The following values of density and band gap for 10 crystals of the NiAs type are calculated, not measured. The calculations used r2SCAN as implemented in VASP. Mean atomic masses are taken from the chemical formula rather than from the calculations.

```
crystal  density (g/cm³)  mean atomic mass (u)  band gap (eV)
PtSb               12.60                   158           0.00
GaSb                6.67                    96           0.00
KI                  3.09                    83           4.42
KBr                 2.73                    60           5.00
ZrB                 5.49                    51           0.00
AlAs                4.68                    51           0.00
KCl                 1.99                    37           5.77
KF                  2.57                    29           6.87
BP                  3.37                    21           0.00
BeS                 2.75                    21           1.81
```

On the whole, the band gap tends to be smaller where the density is higher. KI and BeS run against this trend. The density of KI is higher (3.09 g/cm³ versus 2.75 g/cm³), while its band gap is larger (4.42 eV versus 1.81 eV). For KF 6.87 eV, KCl 5.77 eV, KBr 5.00 eV, KI 4.42 eV, which differ only in one element taken from successive rows of the same group, the band gap drops each time. With nearly identical density (2.73 g/cm³ for KBr, 2.75 g/cm³ for BeS), the two crystals still show a clear difference in band gap: 5.00 eV and 1.81 eV respectively. The 4 crystals that contain potassium have a mean band gap of 5.51 eV. For the remainder the mean is 0.30 eV.